### Calculated density of states near the Fermi level, change in volume per atom and distance to the site's neighbours of point defects in crystals that contain cobalt

The data cover 8 point defects in crystals that contain cobalt. Their density of states near the Fermi level, change in volume per atom and distance to the site's neighbours were computed in the unnamed code at the r2SCAN level.

| crystal | crystal structure | defect | DOS within 0.4 eV of the Fermi level (states/eV per atom) | change in volume (%) | mean distance to neighbours (Å) |
|---|---|---|---|---|---|
| MnCo2Sn | Heusler | 25% Ga | 0.65 | -3.1 | 2.484 |
| CoNiPd2Ge4 | Pm | 25% Ga | 0.36 | -0.5 | 2.586 |
| CoSn2 | I4/mcm | 6.25% Sb | 0.49 | 0.2 | 3.140 |
| ZrCo2Si2 | I4/mmm | Na-doped, cell of 25 atoms | 0.46 | 0.9 | 2.975 |
| BaCo2Ge2 | I4/mmm | 10% Zn | 0.60 | 1.6 | 2.432 |
| CoPtO2 | R-3m | Sb-doped, cell of 28 atoms | 0.44 | 5.2 | 1.999 |
| CoSi2 | fluorite | 12.5% Cd | 0.43 | 6.7 | 2.487 |
| CoS | NiAs type | Bi-doped, cell of 36 atoms | 0.59 | 16.7 | 2.722 |

Bi-doped CoS has the largest change in volume per atom, with 16.7 %. MnCo2Sn with 25% Ga has the smallest, with -3.1 %. Knowing the change in volume per atom of a crystal here gives no clear hint about its density of states near the Fermi level.